Below are calculated values of volume per atom and formation energy for 15 crystals that contain tin. The calculations used MACE-MPA-0 in MACE.

| crystal | volume per atom (Å³) | formation energy (eV/atom) |
|---|---|---|
| InAuPtSn (F-43m) | 20.3 | -0.157 |
| Ti12In2TlSn (P-6m2) | 18.1 | -0.146 |
| Ge3Sn2Te5 (C2/m) | 29.2 | -0.178 |
| Si3GeSn2 (Cm) | 25.4 | 0.108 |
| AlAuSn2 (P-3m1) | 23.9 | -0.109 |
| LiCuSn2 (P-3m1) | 21.3 | -0.133 |
| ZrHfSnPb3O9 (P3m1) | 14.8 | -2.293 |
| GdGeSn (I-4m2) | 25.7 | -0.431 |
| Zn4SnSe5 (R-3m) | 20.8 | -0.415 |
| GeSn (R3m) | 29.2 | 0.076 |
| Ge2SnTeSe2 (Immm) | 25.9 | -0.218 |
| NiAuSnBi (P3m1) | 21.8 | -0.140 |
| K2SnH6O6 (R-3) | 11.3 | -1.504 |
| Lu4GeSnTe2 (I-4) | 37.7 | -0.492 |
| CuAuSn2 (P-31m) | 21.7 | -0.105 |

Lu4GeSnTe2 has the largest volume per atom in the table, at 37.7 Å³. K2SnH6O6 has the smallest, at 11.3 Å³. Knowing the formation energy of a crystal in this table says little about its volume per atom. Split the table into the 3 crystals that contain tellurium and the rest. The mean volume per atom is 30.9 Å³ for the first group and 21.2 Å³ for the second.

Whether each of these crystals can be made is not shown by the calculations. Some are known only in theory.